## Crystals that contain sodium and their formation energy and band gap

The table holds 16 crystals that contain sodium. It lists their formation energy and band gap. VASP was used to compute these with PBE. The mean atomic mass is a property of the formula. The calculations do not produce it. The band gaps here come from PBE. Such band gaps are usually smaller than measured ones.

```
crystal            structure  formation energy (eV/atom)  band gap (eV)  mean atomic mass (u)
Na4Tl3Hg               P-4m2                     -0.1584            0.0                 113.2
Cs3Na2Br5             I4/mmm                     -1.6856            3.6                  84.4
Na2Hf3Cl8               R-3m                     -1.4136            0.0                  66.5
Na6BiAs                P-6m2                     -0.3895            0.0                  52.7
Na2Sb2SeO3              Imm2                     -1.0815            1.1                  52.1
Na2Nb2Se3O3               R3                     -1.4354            0.6                  51.7
Na2SbH2I                  Pm                     -0.3918            0.5                  49.4
NaAgO           half-Heusler                     -0.5290            0.0                  49.0
NaLiIn2O2             P4/mmm                     -0.9885            0.0                  48.6
Na2Al2SiSb              P4mm                     -0.1307            0.0                  41.6
Na6ZnAlSn               C2/m                     -0.0303            0.0                  38.8
NaTaH3O                  P-1                     -0.6555            0.0                  37.2
NaAlGaAgO4             P-3m1                     -1.7361            0.4                  36.4
NaLi3Nb2Sb2O12            R3                     -2.1002            2.5                  33.3
NaAgH2O2                  Pm                     -0.8549            0.0                  27.5
NaSi2N3               Cmc2_1                     -1.0336            4.2                  20.2
```

The formation energy mostly falls as the band gap grows. A few crystals may break this pattern. An exception: Na2SbH2I has a band gap of 0.5 eV, above the 0.0 eV of Na2Hf3Cl8. Its formation energy, -0.3918 eV/atom, is higher than the -1.4136 eV/atom of Na2Hf3Cl8.